## How crystals that contain tantalum differ in mean nearest-neighbour distance and Young's modulus

Calculations with PET-OMat-S in UPET 0.3.1 give the mean nearest-neighbour distance and Young's modulus of 8 crystals that contain tantalum, collected in the table below. The column for mean atomic mass is the exception here: it is read off the formula, not computed.

| crystal | structure | mean atomic mass (u) | mean nearest-neighbour distance (Å) | Young's modulus (GPa) |
|---|---|---|---|---|
| TaVAl2O8 | Cm | 34.5 | 1.82 | 196 |
| K2TaBiO6 | P4/mmm | 56.4 | 2.21 | 216 |
| TiTa2VO8 | Imm2 | 49.1 | 1.98 | 223 |
| HfTa3O8 | C2/m | 70.8 | 2.04 | 250 |
| TaNbMo2O8 | P-1 | 49.5 | 2.02 | 262 |
| Ta2NbMoC3 | Pm | 83.8 | 2.17 | 302 |
| TiTa2C2 | R-3m | 86.8 | 2.17 | 339 |
| TiTaN2 | P-6m2 | 64.2 | 2.17 | 382 |

Where the mean atomic mass is higher, the Young's modulus is mostly higher too. Ta2NbMoC3 and TiTaN2 go against this tendency. Ta2NbMoC3 has the higher mean atomic mass (83.8 u against 64.2 u), yet its Young's modulus is lower than that of TiTaN2: 302 GPa compared with 382 GPa. Among the 5 crystals that contain oxygen, the mean Young's modulus is 229 GPa. For all the others it is 341 GPa.